### The minimum direct gap and effective hole mass of crystals that contain germanium

Using CP2K, the minimum direct gap and effective hole mass of 9 crystals that contain germanium were calculated with PBE+D3(BJ). The results are set out in the table below. All structures had first been relaxed with PBEsol, and the calculations were then done on them. Not every crystal considered here is necessarily one that can be made. Calculations of this type do not decide the question, and some of the crystals exist only on paper.

| crystal | minimum direct gap (eV) | hole mass (mₑ) |
|---|---|---|
| Rb2Ge2I3Br3 (Cm) | 0.5 | 0.05 |
| Cs2Ge2I3Br3 (Cm) | 0.5 | 0.06 |
| Tl2Ge2I3Br3 (Cm) | 0.6 | 0.07 |
| K2Ge2I3Br3 (Cm) | 0.6 | 0.08 |
| SiGeSnN4 (Cm) | 1.3 | 0.68 |
| Li2GePbS4 (I-4) | 1.7 | 0.95 |
| SiGe5N8 (F-43m) | 2.0 | 0.72 |
| Zn2SiGeN4 (Pc) | 2.8 | 0.73 |
| Mg2SiGeO6 (R3) | 4.7 | 2.12 |

The 4 crystals that contain bromine have a mean minimum direct gap of 0.6 eV, the others one of 2.5 eV. On the whole, the effective hole mass is larger where the minimum direct gap is larger, though the tendency is not without exceptions. Not every pair fits, however. For SiGe5N8 and Li2GePbS4 the minimum direct gap is 2.0 eV and 1.7 eV, and the effective hole mass is 0.72 mₑ and 0.95 mₑ, so the larger minimum direct gap here goes with the smaller effective hole mass.